Results for crystals of space group P4/mmm: mean nearest-neighbour distance and minimum direct gap

The table lists mean nearest-neighbour distance and minimum direct gap for 12 crystals of space group P4/mmm. All values were calculated with PBE in Quantum ESPRESSO.

| crystal | mean nearest-neighbour distance (Å) | minimum direct gap (eV) |
|---|---|---|
| Ca2ScNbO6 | 2.1161 | 1.48 |
| ZrTiGe2O6 | 2.1151 | 1.50 |
| Sr2ScTaO6 | 2.1431 | 1.61 |
| TaInGe2O6 | 2.1322 | 1.62 |
| CsPbBrCl2 | 3.1311 | 1.87 |
| CsZr2BiO6 | 2.2519 | 2.54 |
| CsTlI2 | 3.8293 | 2.86 |
| CsYHf2O6 | 2.2203 | 3.33 |
| Cs4RbBr2F3 | 3.3646 | 4.15 |
| Cs3Na2Cl5 | 3.3742 | 4.41 |
| Cs4RbBr2Cl3 | 3.6496 | 4.41 |
| CsKF2 | 2.9065 | 5.15 |

CsTlI2 has the largest mean nearest-neighbour distance in the table, 3.8293 Å. ZrTiGe2O6 has the smallest mean nearest-neighbour distance, 2.1151 Å. Most pairs of crystals follow one pattern. The one with the larger mean nearest-neighbour distance also has the larger minimum direct gap. CsTlI2 and CsKF2 go against this. The mean nearest-neighbour distance of CsTlI2 is larger, 3.8293 Å against 2.9065 Å. Yet its minimum direct gap is smaller, 2.86 eV against 5.15 eV.